## Calculated formation energies for crystals of space group C222

Using GPAW with PBE, we computed the formation energies of 13 crystals of space group C222. The table gives the values. The column for mean atomic mass came from the formula alone, not from the calculations.

| crystal | formation energy (eV/atom) | mean atomic mass (u) |
|---|---|---|
| ZrGe2O6 | -2.103 | 36.94 |
| ZnNiSn8 | -0.006 | 107.38 |
| Al3SbAs2 | -0.357 | 58.76 |
| Al8CoCu2Pt | -0.355 | 49.75 |
| AgPdSn8 | -0.091 | 116.40 |
| ZrHf2MoSi8 | -0.488 | 64.07 |
| Cd3Te2Se | -0.400 | 111.90 |
| AuPdSn8 | -0.148 | 125.31 |
| Ge2BiSb3Se8 | -0.176 | 96.52 |
| Ge2BiSb3S8 | -0.170 | 69.71 |
| AuPdSb8 | 0.023 | 127.75 |
| Al8Cu2PtRu | -0.366 | 53.26 |
| Ge2BiSb3Te8 | -0.017 | 124.31 |

On the whole, the formation energy tended to be higher where the mean atomic mass was higher. An exception to this was found in ZrHf2MoSi8 compared with Al8CoCu2Pt: 64.07 u against 49.75 u for the mean atomic mass, which is higher for ZrHf2MoSi8, but -0.488 eV/atom against -0.355 eV/atom for the formation energy, which is lower for ZrHf2MoSi8. The formation energy was highest for AuPdSb8 (0.023 eV/atom) and lowest for ZrGe2O6 (-2.103 eV/atom). In the series Ge2BiSb3S8 -0.170 eV/atom, Ge2BiSb3Se8 -0.176 eV/atom, Ge2BiSb3Te8 -0.017 eV/atom, where one element moved down its group, the formation energy did not change in one direction throughout.